Minimum direct gap and electron affinity across a set of films that contain cadmium

Using SIESTA with WC, I calculated the minimum direct gap and electron affinity of 7 films that contain cadmium, as listed below. The geometries came from an earlier relaxation with PBE.

| crystal | crystal structure | film | minimum direct gap (eV) | electron affinity (eV) |
|---|---|---|---|---|
| MgZnCdTe3(11-20) | P3m1 | 4.5 Å | 2.56 | 3.1 |
| MgCd4TeS4(100) | I-4m2 | 4.3 Å | 1.82 | 3.4 |
| MgCd2Te2Se(11-20) | P3m1 | 6.8 Å | 1.89 | 3.6 |
| CdZnS2(11-20) | R3m | 6.0 Å | 2.22 | 3.8 |
| Mg2ZnCdO4(010) | Cm | 8.4 Å | 1.63 | 3.8 |
| Cd3Hg2Te4Se(100) | I-4m2 | 7.0 Å | 1.19 | 3.9 |
| AlInCdO4(11-20) | R3m | 5.0 Å | 0.89 | 4.8 |

The electron affinity ranged from 3.1 eV for MgZnCdTe3(11-20) up to 4.8 eV for AlInCdO4(11-20). There was a general tendency for a larger minimum direct gap to go with a smaller electron affinity. This did not hold for CdZnS2(11-20) compared with MgCd4TeS4(100). With a larger minimum direct gap of 2.22 eV against 1.82 eV, CdZnS2(11-20) still had a larger electron affinity, 3.8 eV against 3.4 eV.